This table contains 10 crystals of two elements. Their mean nearest-neighbour distance and band gap were not taken from experiment but calculated with LDA in CP2K 2026.2.

<table>
<tr><th>crystal</th><th>mean nearest-neighbour distance (Å)</th><th>band gap (eV)</th></tr>
<tr><td>SiC (Iba2)</td><td>1.730</td><td>1.02</td></tr>
<tr><td>Co2P (Pnma)</td><td>2.145</td><td>0.00</td></tr>
<tr><td>Si7C (R3m)</td><td>2.159</td><td>0.00</td></tr>
<tr><td>CdF2 (fluorite)</td><td>2.312</td><td>2.82</td></tr>
<tr><td>Si4Ge (R-3m)</td><td>2.338</td><td>0.48</td></tr>
<tr><td>AlP (rock salt)</td><td>2.502</td><td>0.00</td></tr>
<tr><td>TiAl (P2/m)</td><td>2.677</td><td>0.00</td></tr>
<tr><td>Y2Se3 (P-3m1)</td><td>2.792</td><td>0.87</td></tr>
<tr><td>TeSe3 (P4/mmm)</td><td>2.865</td><td>0.00</td></tr>
<tr><td>NaBr (rock salt)</td><td>2.910</td><td>4.06</td></tr>
</table>

From these values, no systematic dependence of the mean nearest-neighbour distance on the band gap can be identified.